The following table gathers 7 crystals that contain phosphorus, together with their formation energies as calculated at the rev-vdW-DF2 level in Quantum ESPRESSO 7.5. The mean atomic mass is included for comparison. It follows from the formula rather than from any calculation.

```
crystal         formation energy (eV/atom)  mean atomic mass (u)
B3P2N (Cmcm)                       -0.3162                 18.06
AlB3P4 (Imm2)                       0.0772                 22.91
AlBP2 (Pmma)                        0.1183                 24.93
BSbAsP (R3m)                        0.0003                 59.62
As5P (Aem2)                         0.0468                 67.60
BaSnPCl (R3m)                      -1.2605                 80.62
Pd2PBr (P-6m2)                      0.0811                 80.93
```

The formation energy and the mean atomic mass do not appear to be related in any clear way for these crystals. The formation energy is highest for AlBP2, at 0.1183 eV/atom, and lowest for BaSnPCl, at -1.2605 eV/atom.